### Crystals of space group R3m, calculated mean nearest-neighbour distance and formation energy

This table gives 16 crystals of space group R3m with their mean nearest-neighbour distance and formation energy, calculated in UPET 0.3.1 with PET-MAD-S 1.6+D3(BJ).

\begin{tabular}{lrr}
\hline
crystal & mean nearest-neighbour distance (Å) & formation energy (eV/atom) \\
\hline
AlGa4Sb5 & 2.64 & -0.217 \\
ZnGeN2 & 1.86 & -0.232 \\
Hg7Se3S4 & 2.59 & -0.251 \\
CdSiN2 & 1.83 & -0.296 \\
Zn2BeHg2Te5 & 2.63 & -0.345 \\
Be2PI & 2.19 & -0.348 \\
Ga8As5P3 & 2.39 & -0.462 \\
Al2Ga5As5P2 & 2.40 & -0.506 \\
Al3Ga4As7 & 2.44 & -0.510 \\
Al7GaP8 & 2.36 & -0.694 \\
Zr2AuIrSn2 & 2.70 & -0.824 \\
MoSeS & 2.45 & -0.906 \\
Zn3Cd2S5 & 2.36 & -0.946 \\
Zn7Se3S4 & 2.35 & -0.959 \\
MgCdSeS & 2.49 & -1.181 \\
Mg2Zn2SeS3 & 2.39 & -1.330 \\
\hline
\end{tabular}

The highest formation energy belongs to AlGa4Sb5 (-0.217 eV/atom), the lowest formation energy to Mg2Zn2SeS3 (-1.330 eV/atom). In this set, mean nearest-neighbour distance does not follow formation energy in any clear way. Formation energy averages -0.929 eV/atom over the 6 crystals that contain sulfur and -0.443 eV/atom over the remaining ones.